### Effective hole mass and band gap across a set of crystals that contain molybdenum

For this report, 10 crystals that contain molybdenum were studied. Their effective hole mass and band gap, as calculated with optB86b-vdW in VASP 6.6.1, are shown in the table. A separate method, PBE+D3(BJ), was used to relax the crystal structures before these calculations were made. Unlike the other columns, the mean atomic mass was not calculated in the runs but simply worked out from the formula.

```
crystal           hole mass (mₑ)  band gap (eV)  mean atomic mass (u)
WMoSeS3 (Pm)               0.739            0.8                 75.82
WMo3S8 (Imm2)              0.700            0.8                 60.68
WMo2Se3S3 (Cm)             0.758            0.7                 78.76
MoS2 (R3m)                 0.683            0.7                 53.36
WMo3Se2S6 (Pm)             0.744            0.7                 68.50
MoSeS (C2/m)               0.826            0.7                 68.99
MoSeS (R3m)                0.763            0.7                 68.99
Mo2Se3S (P2_1/m)           0.922            0.7                 76.81
Mo2TeS3 (Pmn2_1)           0.944            0.6                 69.28
MoTeSe (P6_3mc)            1.088            0.5                100.84
```

As a rough trend, the band gap is smaller for crystals whose effective hole mass is larger. An exception is WMoSeS3: its effective hole mass is larger than that of MoS2 (0.739 mₑ against 0.683 mₑ), yet its band gap is larger (0.8 eV against 0.7 eV). The 4 crystals that contain tungsten have a mean effective hole mass of 0.735 mₑ, while the others have a mean effective hole mass of 0.871 mₑ. Of the crystals in the table, MoTeSe has the largest effective hole mass, at 1.088 mₑ, and MoS2 has the smallest effective hole mass, at 0.683 mₑ.